For 15 crystals that contain magnesium, the effective electron mass and Young's modulus were calculated with LDA using VASP, and the results are collected below.

| crystal | structure | electron mass (mₑ) | Young's modulus (GPa) |
|---|---|---|---|
| Mg2GaAgTe4 | I-42m | 0.12 | 40 |
| Na2Mg3Te4 | P-43m | 0.18 | 24 |
| MgZnGe2As4 | I-4 | 0.03 | 83 |
| Mg3Zn2O5 | C2/m | 0.31 | 272 |
| Mg2HgSeS2 | Cm | 0.18 | 46 |
| MgZn2Se3 | P3m1 | 0.11 | 63 |
| Mg4ZnO5 | Immm | 0.35 | 299 |
| MgSiO3 | C2/m | 0.44 | 229 |
| MgHgS2 | R3m | 0.10 | 46 |
| MgZrInIr | F-43m | 1.06 | 146 |
| MgS | rock salt | 0.34 | 142 |
| Mg2ZnO3 | P-3m1 | 0.33 | 269 |
| Mg4TeSe2S | Amm2 | 0.20 | 41 |
| Mg2SiGeO6 | R3 | 0.43 | 300 |
| MgZn2CdO4 | P3m1 | 0.17 | 90 |

Of all entries, MgZrInIr has the largest effective electron mass, at 1.06 mₑ, and MgZnGe2As4 the smallest effective electron mass, at 0.03 mₑ. The Young's modulus is usually higher where the effective electron mass is larger. Exceptions exist. One is Na2Mg3Te4, whose effective electron mass of 0.18 mₑ is larger than the 0.03 mₑ of MgZnGe2As4, while its Young's modulus of 24 GPa is lower than the 83 GPa of MgZnGe2As4.

Calculations of this kind do not show whether all of these crystals can be made. Some of them exist only on paper.